Each row holds one of 13 crystals of space group Cmmm, together with its formation energy and volume per atom. The values come from MACE-MPA-0 calculations run in MACE.

| crystal | formation energy (eV/atom) | volume per atom (Å³) |
|---|---|---|
| TiSi2SnO8 | -2.545 | 9.683 |
| ZrTiO4 | -3.292 | 11.981 |
| Ni5Ge3 | -0.249 | 12.157 |
| Ni3Pt | -0.039 | 12.306 |
| Sr3HfNb2O9 | -3.094 | 13.831 |
| ScNi4Pt | -0.378 | 13.852 |
| Al7Cu | -0.017 | 15.794 |
| YCo2Ir3 | -0.251 | 15.973 |
| SrCaFe4As4 | -0.522 | 17.406 |
| ZrV | 0.291 | 18.310 |
| TaWSe4 | -0.342 | 22.594 |
| CaGe2 | -0.393 | 23.972 |
| HfNb3Se8 | -0.752 | 24.505 |

Sorting the entries by volume per atom does not put them in any recognisable order of formation energy. With volume per atom values of 11.981 Å³ and 12.157 Å³, ZrTiO4 and Ni5Ge3 are almost alike in this respect. Their formation energy, however, differs clearly, at -3.292 eV/atom and -0.249 eV/atom. Of the entries, 3 contain oxygen. Their mean formation energy is -2.977 eV/atom, while the remaining crystals average -0.265 eV/atom.

Not all of the crystals here are known to be makeable, and calculations like these cannot show it. Some exist only on paper.